Volume per atom, formation energy and band gap for crystals that contain calcium

The table below lists the volume per atom, formation energy and band gap of 10 crystals that contain calcium, calculated with TPSS in VASP 6.6.1. Unlike the other columns, the mean atomic mass follows from the formula alone and was not calculated.

```
crystal,structure,volume per atom (Å³),formation energy (eV/atom),band gap (eV),mean atomic mass (u)
Ca2Sn,antifluorite,36.2,-0.6412,0.60,66.29
Ba2CaN2,I4/mmm,25.8,-0.3334,0.00,68.55
Ca3TeC,Pm-3m,25.5,-0.6644,0.00,51.97
Ca3GaO,Pm-3m,22.1,-1.4073,0.00,41.19
CaSi2,CdI2 type,21.5,-0.3987,0.00,32.08
BaCaSn2O6,Amm2,13.9,-2.2373,1.14,51.08
CaZn3O4,I-42m,13.3,-1.7689,1.52,37.53
Ca2ScTaO6,Fm-3m,13.1,-3.1347,3.27,40.21
CaNbO3,R-3c,12.5,-2.8475,0.00,36.20
SrCaTi2O6,I-42m,11.7,-3.2002,2.25,31.94
```

At -0.3334 eV/atom, the formation energy of Ba2CaN2 is the highest in the table, while SrCaTi2O6 has the lowest, -3.2002 eV/atom. In general, a higher formation energy goes with a larger volume per atom in this table, though not in every case. One case against the tendency: CaSi2, with a higher formation energy than Ca3TeC (-0.3987 eV/atom against -0.6644 eV/atom), has a volume per atom of 21.5 Å³, which is smaller than the 25.5 Å³ of Ca3TeC.